Computed mean nearest-neighbour distance, maximum zone-centre phonon frequency without LO shift and shear modulus for crystals of space group Pmm2

The mean nearest-neighbour distance, maximum zone-centre phonon frequency without LO shift and shear modulus shown here for 20 crystals of space group Pmm2 come from PET-OMat-S calculations run in UPET. The mean atomic mass column comes straight from the chemical formula, not from the calculations.

| crystal | mean nearest-neighbour distance (Å) | max. phonon at Γ, no LO shift (cm⁻¹) | mean atomic mass (u) | shear modulus (GPa) |
|---|---|---|---|---|
| MnFe2Pd8Pt | 2.73 | 208 | 101.09 | 64 |
| Co3Ni2Pd3 | 2.55 | 236 | 76.68 | 71 |
| TaNb3As2P2 | 2.57 | 363 | 83.93 | 97 |
| CoCuAgSn | 2.66 | 227 | 87.26 | 32 |
| Cu2AgSn | 2.75 | 185 | 88.42 | 25 |
| Mg3AsP | 2.63 | 354 | 35.76 | 29 |
| MgCdPCl | 2.50 | 385 | 50.78 | 13 |
| CdHgTeSe | 2.76 | 156 | 129.89 | 14 |
| FeNi4Pd2Pt | 2.53 | 263 | 87.32 | 77 |
| Sc2ZrNbAg4 | 2.93 | 201 | 88.19 | 28 |
| MnFe2Pd7Pt2 | 2.74 | 207 | 108.48 | 66 |
| TiNbSi2 | 2.61 | 405 | 49.24 | 61 |
| Hf2PdPtSiGe | 2.63 | 277 | 126.53 | 62 |
| Co3Ni3Sn2 | 2.55 | 253 | 73.79 | 52 |
| TaNiSi2 | 2.40 | 451 | 73.95 | 49 |
| AlGaPN | 2.08 | 547 | 35.42 | 66 |
| GaInBiAs | 2.66 | 196 | 117.11 | 19 |
| TaNbP2 | 2.54 | 381 | 83.95 | 123 |
| V3Al2Mo3 | 2.61 | 356 | 61.83 | 64 |
| Co3NiPdPt | 2.50 | 241 | 89.50 | 89 |

AlGaPN comes out on top for maximum zone-centre phonon frequency without LO shift with 547 cm⁻¹, while CdHgTeSe sits at the bottom with 156 cm⁻¹. There is a general tendency here: the maximum zone-centre phonon frequency without LO shift is mostly lower where the mean nearest-neighbour distance is larger. Not every pair fits. The mean nearest-neighbour distance of TiNbSi2 is larger than that of Co3NiPdPt (2.61 Å against 2.50 Å), and still the maximum zone-centre phonon frequency without LO shift of TiNbSi2 is higher (405 cm⁻¹ against 241 cm⁻¹). Compare Mg3AsP and GaInBiAs: almost the same mean nearest-neighbour distance, at 2.63 Å and 2.66 Å, but a maximum zone-centre phonon frequency without LO shift of 354 cm⁻¹ against 196 cm⁻¹. On average, the maximum zone-centre phonon frequency without LO shift is 406 cm⁻¹ for the 5 crystals that contain phosphorus and 257 cm⁻¹ for the rest.